Computed work function, density of states near the Fermi level and mean nearest-neighbour distance of films with (110) faces

For 9 films with (110) faces, the work function, density of states near the Fermi level and mean nearest-neighbour distance given below were calculated with PBEsol using VASP 6.6.1.

| crystal | crystal structure | film | work function (eV) | DOS within 0.2 eV of the Fermi level (states/eV per atom) | mean nearest-neighbour distance (Å) |
|---|---|---|---|---|---|
| YMg(110) | CsCl type | 16.1 Å | 3.6 | 1.292 | 3.221 |
| Sn(110) | I4_1/amd | 6.2 Å | 4.2 | 0.949 | 2.973 |
| Lu2MgGa(110) | Heusler | 5.0 Å | 3.8 | 0.948 | 2.949 |
| MnCoSn2(110) | Heusler | 8.9 Å | 4.3 | 0.673 | 2.656 |
| FeCoPt2(110) | Pmmm | 6.5 Å | 5.3 | 1.022 | 2.580 |
| MnCo2Sb(110) | Heusler | 6.3 Å | 4.6 | 0.747 | 2.463 |
| CoNiSi2(110) | P4/mmm | 9.8 Å | 4.8 | 0.573 | 2.340 |
| Co3Pt2Si4(110) | – | 11 Å, Pt at the surface | 5.4 | 0.641 | 2.274 |
| CoNiB(110) | Fmmm | 5.3 Å | 4.9 | 1.045 | 2.017 |

The largest mean nearest-neighbour distance belongs to YMg(110), at 3.221 Å. The smallest belongs to CoNiB(110), at 2.017 Å. A larger work function tends to go with a smaller mean nearest-neighbour distance in this table. For FeCoPt2(110) and CoNiSi2(110), the work function is 5.3 eV and 4.8 eV, and the mean nearest-neighbour distance is 2.580 Å and 2.340 Å. Here the crystal with the larger work function has the larger mean nearest-neighbour distance, against the tendency.